**Calculated formation energy and band gap of crystals that contain bromine**

For 10 crystals that contain bromine, the formation energy and band gap were computed with PBE+D3(BJ) using Quantum ESPRESSO, and the results are given in the table.

| crystal | structure | formation energy (eV/atom) | band gap (eV) |
|---|---|---|---|
| Cu2PBr | P3m1 | -0.06 | 0.00 |
| InAuAsBr | P3m1 | -0.08 | 0.00 |
| InSeBr | Pnma | -0.68 | 1.14 |
| LaSbBr2N2 | Pmm2 | -0.62 | 0.00 |
| LiLaBr4 | R-3m | -1.74 | 1.99 |
| Zn4P2IBr | P3m1 | -0.39 | 0.17 |
| Sn2BrN | Pmn2_1 | -0.27 | 0.28 |
| Cu2SbBr | P3m1 | 0.05 | 0.00 |
| GaCuI3Br | Cm | -0.58 | 0.00 |
| MgB2Br8 | P-3m1 | -0.76 | 2.13 |

Crystals with a higher formation energy generally have a smaller band gap. Compared with LaSbBr2N2, Sn2BrN has a higher formation energy (-0.27 eV/atom versus -0.62 eV/atom) but a larger band gap (0.28 eV versus 0.00 eV), contrary to the general pattern. A mean band gap of 0.00 eV is found for the 3 crystals that contain copper, against 0.82 eV for all others in the table.